The volume per atom, formation energy and maximum atomic spin moment shown here for 11 crystals of four elements come from PBE+U calculations run in VASP. No calculation is needed for the mean atomic mass, since the formula fixes it.

| crystal | volume per atom (Å³) | formation energy (eV/atom) | max. spin moment of an atom (μB) | mean atomic mass (u) |
|---|---|---|---|---|
| CsNa2Ni2F7 (I4/mmm) | 14.2 | -2.63 | 1.8 | 36 |
| Al6Co2B4O17 (Cm) | 11.4 | -2.97 | 2.7 | 21 |
| VCo3PO8 (C2/m) | 10.9 | -2.01 | 2.7 | 30 |
| Cs2CoSe2O6 (C2/m) | 18.4 | -1.58 | 2.8 | 53 |
| Na6CrCuF12 (R-3) | 13.9 | -2.82 | 2.9 | 24 |
| Cd3FeC4O12 (P-1) | 11.6 | -1.77 | 3.8 | 32 |
| CsMn2InF10 (Pmma) | 14.6 | -2.75 | 4.0 | 39 |
| RbFeSnO4 (P31c) | 20.1 | -1.84 | 4.2 | 46 |
| VFeNiO4 (Cc) | 11.1 | -1.84 | 4.3 | 33 |
| Cs2ZrMn3F12 (R-3m) | 19.4 | -3.33 | 4.7 | 42 |
| Gd2Ta2Cl2O7 (C2/m) | 14.7 | -3.44 | 6.8 | 66 |

On the whole, a larger volume per atom goes along with a higher mean atomic mass in this table. Not every pair fits. The volume per atom of Na6CrCuF12 is larger than that of VFeNiO4 (13.9 Å³ against 11.1 Å³), and still the mean atomic mass of Na6CrCuF12 is lower (24 u against 33 u). The same happens with Al6Co2B4O17 and VCo3PO8: Al6Co2B4O17 has the larger volume per atom, 11.4 Å³ versus 10.9 Å³, while its mean atomic mass is lower, 21 u versus 30 u. With a volume per atom of 14.6 Å³ for CsMn2InF10 and 14.7 Å³ for Gd2Ta2Cl2O7, the two are almost level, yet their values of mean atomic mass differ clearly, at 39 u and 66 u.

These calculations don't settle whether all of the crystals can be made, and some have so far appeared only on paper.